# Calculated defect formation energy and gap between filled and empty levels of point defects in crystals that contain sulfur

For 16 point defects in crystals that contain sulfur, the table gives the defect formation energy and gap between filled and empty levels as calculated with PBE in GPAW 26.7.0.

| crystal | crystal structure | defect | defect formation energy (eV) | gap between filled and empty levels (eV) |
|---|---|---|---|---|
| FeS2 | Pnnm | Fe vacancy, cell of 23 atoms | 1.25 | 0.000 |
| LiAuS | Fddd | S-on-Au antisite, cell of 24 atoms | 1.27 | 0.021 |
| GaCuSeS | Cc | S vacancy, +0.75% biaxial strain in the (001) plane, cell of 31 atoms | 2.49 | 0.571 |
| CdHgSeS | Pmm2 | Se vacancy, cell of 31 atoms | 1.65 | 0.866 |
| Pb2SeS | R-3m | S-on-Pb antisite, cell of 28 atoms | 2.40 | 0.296 |
| Ga2CdS4 | I-4 | Ga vacancy (site 2 of 2), cell of 34 atoms | 5.49 | 0.111 |
| Sn2SeS3 | Ima2 | Sn interstitial, cell of 25 atoms | 0.24 | 0.000 |
| ZnCdHgS3 | P3m1 | Cd-on-Hg antisite, cell of 24 atoms | −0.98 | 0.662 |
| SiGe3S8 | C2 | S vacancy (site 3 of 4), cell of 23 atoms | 1.57 | 1.119 |
| ZnIn2S4 | spinel | Zn-on-In antisite, cell of 28 atoms | 1.30 | 0.000 |
| Zn4Te2SeS | Amm2 | Se vacancy, cell of 31 atoms | 3.06 | 1.067 |
| PbSnS2 | R-3m | S interstitial, cell of 29 atoms | 1.44 | 0.087 |
| CsRbGa2S4 | C2 | Rb vacancy, cell of 31 atoms | 3.47 | 0.000 |
| SiS2 | I-42d | Si vacancy, cell of 29 atoms | 4.13 | 2.221 |
| NaCrSeS | R3m | S vacancy, cell of 27 atoms | 3.15 | 0.000 |
| Zn2TeS | R3m | Zn-on-Te antisite, cell of 28 atoms | 2.68 | 0.324 |

Across the table, the gap between filled and empty levels does not follow the defect formation energy in any clear way. With 5.49 eV, the Ga vacancy in Ga2CdS4 tops the table in defect formation energy, and the Cd-on-Hg antisite in ZnCdHgS3 comes last with −0.98 eV. Each defect is neutral, and its energy refers to exchange of atoms with the pure elements.